# The mean nearest-neighbour distances of crystals of space group P3m1 that contain tellurium from calculation

For 16 crystals of space group P3m1 that contain tellurium, the mean nearest-neighbour distances given below were calculated with r2SCAN+D4 in VASP. The mean atomic mass requires no calculation, since the formula alone fixes it.

```
crystal,mean nearest-neighbour distance (Å),mean atomic mass (u)
ZnCdTe2,2.69,108.25
Al4Te2SeS,2.52,59.27
Mg4Te3Se,2.70,69.87
Cd6TeSe3S2,2.61,91.92
In4TeSeS2,2.64,91.25
MgZn3Te4,2.65,91.36
Cd2HgTe3,2.83,134.70
MgCd2Te3,2.81,105.32
GaIn3Te4,2.75,115.57
Mg3Te2Se,2.67,67.85
Al4TeSeS2,2.43,47.33
Ga4TeSeS2,2.43,68.70
Hg6TeSe3S2,2.63,136.01
Hg4Te3Se,2.77,158.02
MgHgTe2,2.80,120.02
Zn4Te3Se,2.56,90.41
```

Crystals with a higher mean atomic mass tend to have a larger mean nearest-neighbour distance as well. Compared with Mg4Te3Se, Hg6TeSe3S2 has a higher mean atomic mass (136.01 u against 69.87 u) but a smaller mean nearest-neighbour distance (2.63 Å against 2.70 Å), contrary to the trend. A further exception is Cd6TeSe3S2, which has a higher mean atomic mass than Mg3Te2Se (91.92 u against 67.85 u) but a smaller mean nearest-neighbour distance (2.61 Å against 2.67 Å).